Table of bulk modulus, lattice parameter c and mean nearest-neighbour distance for crystals of space group P31m that contain selenium

We ran PBEsol calculations in VASP 6.6.1 for 10 crystals of space group P31m that contain selenium. The table shows the resulting bulk modulus, lattice parameter c and mean nearest-neighbour distance.

| crystal | bulk modulus (GPa) | c (Å) | mean nearest-neighbour distance (Å) |
|---|---|---|---|
| Zn3Be3TeSe3S2 | 71.8 | 6.2504 | 2.2398 |
| Zn6Se5S | 66.8 | 6.4822 | 2.3912 |
| Zn6Te3SeS2 | 59.1 | 6.6929 | 2.4201 |
| Zn6Te3Se2S | 57.6 | 6.7435 | 2.4405 |
| ZnBe3Cd2Te3Se3 | 57.4 | 6.7214 | 2.3649 |
| Mg3ZnCd2Se3S3 | 56.4 | 6.6395 | 2.4440 |
| Cd5HgSe6 | 52.0 | 7.0448 | 2.6383 |
| Mg6TeSe5 | 45.7 | 6.8792 | 2.5853 |
| Mg3Zn3Te5Se | 43.5 | 7.2219 | 2.6123 |
| Mg6Te5Se | 38.1 | 7.3035 | 2.6986 |

On the whole, the lattice parameter c is smaller in crystals whose bulk modulus is higher. An example against the trend: Zn6Te3Se2S has a bulk modulus of 57.6 GPa, Mg3ZnCd2Se3S3 one of 56.4 GPa. The lattice parameter c of Zn6Te3Se2S is 6.7435 Å, which is larger than 6.6395 Å for Mg3ZnCd2Se3S3. The bulk modulus ranges from 38.1 GPa for Mg6Te5Se to 71.8 GPa for Zn3Be3TeSe3S2.